Films with (110) faces: surface energy and maximum atomic spin moment

This table holds 17 films with (110) faces. Each row gives the surface energy and maximum atomic spin moment, calculated with LDA in Quantum ESPRESSO 7.5.

| crystal | crystal structure | film | surface energy (J/m²) | max. spin moment of an atom (μB) |
|---|---|---|---|---|
| TiMnCo2(110) | Heusler | 4.0 Å | 2.548 | 2.57 |
| MnCrGe2(110) | Heusler | 6.2 Å | 1.267 | 1.98 |
| MnIr(110) | P4/mmm | 9.2 Å | 3.754 | 3.11 |
| Co(110) | fcc | 7.4 Å | 3.143 | 1.82 |
| VAlFeCo(110) | F-43m | 5.9 Å | 2.727 | 0.00 |
| Fe(110) | bcc | 13.6 Å | 3.153 | 2.29 |
| CoCuAg(110) | I4mm | 3.7 Å | 1.701 | 1.79 |
| MnFe2Ni(110) | P4/mmm | 3.4 Å | 3.537 | 2.79 |
| FeNi2Pt(110) | Pmmm | 8.3 Å | 2.263 | 2.88 |
| MnCo2Si(110) | Heusler | 5.8 Å | 2.581 | 2.95 |
| MnGa(110) | P4/mmm | 11.3 Å | 1.893 | 2.51 |
| MnNi2Sb(110) | Heusler | 6.2 Å | 1.395 | 3.45 |
| MnS(110) | rock salt | 5.1 Å | 0.932 | 2.81 |
| MnRh(110) | CsCl type | 12.5 Å | 2.477 | 3.43 |
| Fe2CoCu(110) | Pmmm | 6.0 Å | 2.638 | 2.50 |
| MnFe2Si(110) | Heusler | 5.8 Å | 2.899 | 2.13 |
| TiFeCoRe(110) | P4mm | 4.2 Å | 2.652 | 1.69 |

MnNi2Sb(110) has the largest maximum atomic spin moment in the table, at 3.45 μB. VAlFeCo(110) has the smallest, at 0.00 μB. The maximum atomic spin moment neither rises nor falls in any clear way with the surface energy here. The mean maximum atomic spin moment is 2.77 μB for the 10 crystals that contain manganese and 1.85 μB for all others.